The table lists 6 point defects in crystals that contain fluorine. For each, it gives the maximum atomic spin moment and maximum gap near the Fermi level. The values were calculated with PBEsol in FLEUR. Before these calculations, the structures were relaxed with PBE.

```
crystal  crystal structure                                                                 defect  max. spin moment of an atom (μB)  max. gap near the Fermi level (eV)
RbF              rock salt                                            F vacancy, cell of 31 atoms                               0.0                               4.489
CdF2              fluorite                                           Cd vacancy, cell of 23 atoms                               0.1                               3.224
PbF2              fluorite                                             Ag-doped, cell of 24 atoms                               0.2                               4.257
MgZnF4                Cmmm    Mg vacancy, −2% biaxial strain in the (001) plane, cell of 23 atoms                               0.2                               5.016
MgF2              P4_2/mnm  Mg vacancy, +1.5% biaxial strain in the (001) plane, cell of 23 atoms                               0.4                               6.988
CaClF                 Pmmn                        25% Se, +1.2% biaxial strain in the (100) plane                               0.6                               3.755
```

The largest maximum atomic spin moment belonged to CaClF with 25% Se. It came to 0.6 μB. The smallest belonged to the F vacancy in RbF, at 0.0 μB. We looked for a link between maximum atomic spin moment and maximum gap near the Fermi level. The table showed none that was clear.